The table below lists the Young's modulus, maximum zone-centre phonon frequency without LO shift and elastic constant C44 of 10 crystals that contain cobalt, calculated with MACE-MPA-0 in MACE 0.3.16.

```
crystal                Young's modulus (GPa)  max. phonon at Γ, no LO shift (cm⁻¹)  C44 (GPa)
ZnAlCo (half-Heusler)                   66.7                                268.22       21.3
ScVMnCo (P4mm)                         132.9                                241.38       38.5
Li2ScTaCo4 (R-3m)                      140.0                                470.98       45.6
InFe2Co4Sb (R-3m)                      156.1                                229.34       49.5
Co3Cu2Ru (P3m1)                        207.7                                242.98       63.6
TaNbCo8Mo2 (P3m1)                      228.3                                326.54       77.5
Co2PtRh (P3m1)                         235.1                                250.87       61.8
Ta2Co9Mo (R3m)                         281.9                                270.99       94.1
TaCo6W (P-6m2)                         286.9                                266.03       90.3
TaCo6W (Fm-3m)                         325.6                                255.52      154.6
```

Looking at the elastic constant C44, ZnAlCo is at the low end of the table with 21.3 GPa and TaCo6W (Fm-3m) at the high end with 154.6 GPa. Crystals with a higher Young's modulus mostly have a higher elastic constant C44 as well. It does not hold for Co2PtRh and Co3Cu2Ru. Here the crystal with the higher Young's modulus, Co2PtRh (235.1 GPa against 207.7 GPa), is also the one whose elastic constant C44 is lower (61.8 GPa against 63.6 GPa). Splitting the table helps here: 5 crystals contain tantalum, with a mean elastic constant C44 of 92.4 GPa, against 46.9 GPa for the others.

Whether all of these crystals can be made is not something these calculations show. A few of them exist only on paper.